This data set lists the distance to the site's neighbours and maximum atomic spin moment of 9 zinc-doped crystals, all calculated with PBEsol in the unnamed code.

```
crystal     crystal structure                      defect  mean distance to neighbours (Å)  max. spin moment of an atom (μB)
SiO2                    I-42d  Zn-doped, cell of 24 atoms                             1.87                             0.310
Ti2VPt                Heusler  Zn-doped, cell of 32 atoms                             2.65                             1.177
MnPtSn           half-Heusler  Zn-doped, cell of 24 atoms                             2.65                             3.652
Li4FeCuCl8               C2/m  Zn-doped, cell of 28 atoms                             2.45                             3.464
Al2GaInO6                  Cm  Zn-doped, cell of 30 atoms                             1.92                             0.152
LiO                  P6_3/mmc  Zn-doped, cell of 72 atoms                             2.10                             0.063
LiTaO3                    R3c  Zn-doped, cell of 40 atoms                             2.02                             0.529
Al3Ga2InN6                 Cm  Zn-doped, cell of 48 atoms                             2.01                             0.195
MnAlFe2               Heusler  Zn-doped, cell of 32 atoms                             2.47                             2.134
```

Averaged over the 4 crystals that contain oxygen, the distance to the site's neighbours is 1.98 Å. For the remaining crystals the mean is 2.45 Å. As a general tendency, the distance to the site's neighbours is larger where the maximum atomic spin moment is larger. Compare Zn-doped SiO2 with Zn-doped LiO. Although Zn-doped SiO2 has the larger maximum atomic spin moment (0.310 μB, against 0.063 μB for Zn-doped LiO), its distance to the site's neighbours of 1.87 Å is smaller than the 2.10 Å of Zn-doped LiO.